Crystals of three elements and their density and volume per atom

The density and volume per atom in this table came from r2SCAN+rVV10 calculations run in the unnamed code, one for each of the 15 crystals of three elements.

```
crystal                density (g/cm³)  volume per atom (Å³)
Ge7SnS8 (Cm)                      4.24                 21.62
MgSiP2 (I-42d)                    2.29                 20.73
ReMo3Se8 (Pmm2)                   7.45                 20.55
Ga2Fe2S5 (P-3m1)                  4.02                 18.87
InCu2Sb (P-6m2)                   8.21                 18.39
ZrPtGe2 (P4/nmm)                 10.42                 17.20
ScZnPd (Cmcm)                     7.12                 16.85
ZrNiGe2 (P4/nmm)                  7.66                 16.00
ZnGeO2 (P4mm)                     4.92                 14.35
AlRh2W (P4/mmm)                  12.55                 13.78
AlRh2Mo (P4/mmm)                  9.93                 13.75
Ca3ZnO4 (P4/mmm)                  4.08                 12.70
H8Se3C16 (P2_12_12_1)             2.32                 11.61
MgTiO3 (R-3)                      3.93                 10.16
TiGeO4 (Cmmm)                     5.20                  9.82
```

Looking down the volume per atom column, Ge7SnS8 came out on top with 21.62 Å³, while TiGeO4 was at the other end with 9.82 Å³. We looked for a link between volume per atom and density and, for these crystals, did not find a clear one.

For density we took the average atomic mass and divided it by the volume per atom. If the mass is in u and the volume in Å³, the factor 1.6605 brings it to g/cm³. Averaged over the 4 crystals that contain oxygen, the volume per atom came to 11.76 Å³, and over the rest to 17.21 Å³. The volume per atom alone did not settle the density. MgSiP2 at 20.73 Å³ and ReMo3Se8 at 20.55 Å³ were close in volume per atom, yet their densities were 2.29 g/cm³ and 7.45 g/cm³.